Density and lattice parameter a of crystals with the rock-salt structure

The table below holds 8 crystals with the rock-salt structure. Its columns give the density and lattice parameter a. The values come from calculations with SevenNet-l3i5+D3(BJ) in SevenNet 0.13.0. The column for mean atomic mass comes from the chemical formula alone.

```json
[
  {"crystal": "BaS", "density (g/cm³)": 4.316, "mean atomic mass (u)": 84.7, "a (Å)": 6.39},
  {"crystal": "RbBr", "density (g/cm³)": 3.373, "mean atomic mass (u)": 82.7, "a (Å)": 6.88},
  {"crystal": "CdS", "density (g/cm³)": 5.989, "mean atomic mass (u)": 72.2, "a (Å)": 5.43},
  {"crystal": "SrS", "density (g/cm³)": 3.700, "mean atomic mass (u)": 59.8, "a (Å)": 5.99},
  {"crystal": "CaSe", "density (g/cm³)": 3.890, "mean atomic mass (u)": 59.5, "a (Å)": 5.88},
  {"crystal": "CaS", "density (g/cm³)": 2.671, "mean atomic mass (u)": 36.1, "a (Å)": 5.64},
  {"crystal": "KF", "density (g/cm³)": 2.528, "mean atomic mass (u)": 29.0, "a (Å)": 5.34},
  {"crystal": "MgO", "density (g/cm³)": 3.602, "mean atomic mass (u)": 20.2, "a (Å)": 4.20}
]
```

Crystals with a larger lattice parameter a mostly have a higher mean atomic mass as well. This is a tendency, not a strict rule. An exception appears with CaSe and CdS. Of the two, CaSe has the larger lattice parameter a: 5.88 Å versus 5.43 Å. Its mean atomic mass, however, is lower: 59.5 u versus 72.2 u.